For 6 crystals of two elements, the table gives the effective electron mass and minimum direct gap as calculated with GLLB-SC in GPAW 26.7.0. The geometries come from an earlier relaxation with r2SCAN+D3(BJ).

```
crystal  structure  electron mass (mₑ)  minimum direct gap (eV)
CuI           P3m1                0.23                      3.1
InSe         P-6m2                0.12                      1.0
CuI         P4/nmm                0.23                      3.1
MgI2     CdI2 type                0.49                      6.3
AlSe         P-6m2                0.70                      3.4
PI3           P6_3                1.21                      3.3
```

In most cases, where the minimum direct gap is larger, the effective electron mass is larger too. MgI2 and PI3 depart from this pattern. The minimum direct gap is larger for MgI2 (6.3 eV) than for PI3 (3.3 eV), yet the effective electron mass of MgI2, at 0.49 mₑ, is smaller than the 1.21 mₑ found for PI3. The largest minimum direct gap in the table belongs to MgI2, the smallest minimum direct gap to InSe.